# Films that contain nitrogen: calculated ionisation energy and electron affinity

The ionisation energy and electron affinity given here for 11 films that contain nitrogen are results of r2SCAN calculations run in VASP. Structure relaxation had been done separately with PBEsol.

\begin{tabular}{lrrrr}
\hline
crystal & crystal structure & film & ionisation energy (eV) & electron affinity (eV) \\
\hline
ZnSnN2(11-20) & P3m1 & 6.8 Å & 5.3 & 5.07 \\
AlInSbN(11-20) & P3m1 & 5.8 Å & 4.8 & 4.74 \\
AlB2PN2(100) & Imm2 & 8.0 Å & 4.3 & 4.22 \\
InAlN2(010) & Pna2\_1 & 6.6 Å & 5.7 & 4.06 \\
TaWN2(11-20) & P3m1 & 6.1 Å & 3.8 & 3.80 \\
GeSnN2(010) & Ima2 & 11.5 Å & 4.6 & 3.79 \\
Al5Ga2N7(110) & – & 11 Å, Ga at the surface & 6.2 & 3.30 \\
Y2Sc3N5(010) & Immm & 7.0 Å & 3.4 & 2.86 \\
ScN(001) & rock salt & 4.5 Å & 3.4 & 2.58 \\
BN(11-20) & wurtzite & 6.4 Å & 6.7 & 2.55 \\
Sc3AlInN5(010) & Cm & 4.5 Å & 4.1 & 1.93 \\
\hline
\end{tabular}

ZnSnN2(11-20) has the largest electron affinity in the set, 5.07 eV, while Sc3AlInN5(010) has the smallest electron affinity, 1.93 eV. The ionisation energy and the electron affinity appear unrelated across these crystals.